# Table of change in volume per atom and distance to the site's neighbours for chromium-doped crystals

The table lists the change in volume per atom and distance to the site's neighbours of 17 chromium-doped crystals, calculated with PBEsol in the unnamed plane-wave code.

| crystal | crystal structure | defect | change in volume (%) | mean distance to neighbours (Å) |
|---|---|---|---|---|
| CdSe | wurtzite | Cr-doped, cell of 36 atoms | -0.851 | 2.47 |
| W3Mo2N5 | Cm | Cr-doped, cell of 30 atoms | -0.981 | 2.18 |
| GaP | zinc blende | Cr-doped, cell of 54 atoms | -0.182 | 2.31 |
| LaFeSi | P4/nmm | Cr-doped, cell of 24 atoms | 0.786 | 2.40 |
| V15Ru | Pm-3m | Cr-doped, cell of 32 atoms | -0.477 | 2.52 |
| NbC | rock salt | Cr-doped, cell of 32 atoms | -1.218 | 2.16 |
| MoSi2 | I4/mmm | Cr-doped, cell of 27 atoms | -1.203 | 2.56 |
| Ta2NiO6 | P4_2/mnm | Cr-doped, cell of 36 atoms | -0.138 | 2.00 |
| W2B | I4/mcm | Cr-doped, cell of 24 atoms | -1.355 | 2.71 |
| Nb4WMo3 | P4/mmm | Cr-doped, cell of 32 atoms | -0.666 | 2.74 |
| ZnSnP2 | I-42d | Cr-doped, cell of 32 atoms | -2.193 | 2.28 |
| InN | wurtzite | Cr-doped, cell of 48 atoms | -1.185 | 1.88 |
| SiC | P6_3mc | Cr-doped, cell of 48 atoms | 0.490 | 1.94 |
| NbN | WC type | Cr-doped, cell of 36 atoms | -1.306 | 2.16 |
| ZnS | zinc blende | Cr-doped, cell of 32 atoms | 0.291 | 2.34 |
| PbSe | rock salt | Cr-doped, cell of 54 atoms | -1.556 | 2.62 |
| Ba2RuSnO6 | P4/mmm | Cr-doped, cell of 40 atoms | -2.152 | 1.95 |

The values showed no evident connection between change in volume per atom and distance to the site's neighbours. The change in volume per atom of Cr-doped MoSi2 (-1.203 %) was close to that of Cr-doped InN (-1.185 %), yet their distance to the site's neighbours differed clearly, 2.56 Å against 1.88 Å.